# Band gap, elastic constant C13 and density of crystals that contain chlorine

We calculated the band gap, elastic constant C13 and density of 13 crystals that contain chlorine with PBE in GPAW. The results are collected in the table below.

| crystal | structure | band gap (eV) | C13 (GPa) | density (g/cm³) |
|---|---|---|---|---|
| Mg2CdPI2Cl | P4/mmm | 0.00 | 21.2 | 4.233 |
| Cs2BrCl | P4mm | 4.41 | 5.5 | 3.993 |
| Cs2Cd2Br3Cl3 | P-6m2 | 3.15 | 4.7 | 3.961 |
| CsSnBr2Cl | P4/mmm | 0.64 | 8.4 | 3.786 |
| CsSnICl2 | P4/mmm | 0.50 | 6.2 | 3.712 |
| Sr2ClF3 | R3m | 5.84 | 22.7 | 3.576 |
| Cs2GaAgCl6 | P-3m1 | 2.30 | 1.1 | 3.431 |
| Cs3Br2Cl | P-6m2 | 4.34 | 6.9 | 3.409 |
| CsBaBr2Cl | P4/mmm | 4.14 | 4.3 | 3.184 |
| Sc2PBrCl2 | P4/mmm | 0.00 | 12.1 | 3.142 |
| CsRbCl2O6 | R3m | 5.33 | 8.7 | 3.007 |
| ZnCl2 | I-42d | 4.08 | 8.4 | 2.694 |
| Mg4PCl5 | P-62m | 2.68 | 14.2 | 2.025 |

The density does not follow the elastic constant C13 in any clear way for these crystals. The elastic constant C13 is highest for Sr2ClF3, at 22.7 GPa, and lowest for Cs2GaAgCl6, at 1.1 GPa. The mean elastic constant C13 is 5.7 GPa for the 8 crystals that contain caesium and 15.7 GPa for the crystals that do not.

With PBE, calculated band gaps usually come out smaller than the measured values. Compared with measurements, PBE usually overestimates volumes slightly and so underestimates densities slightly. This type of calculation does not establish that all of these crystals can be made, and some of them have never existed outside calculations.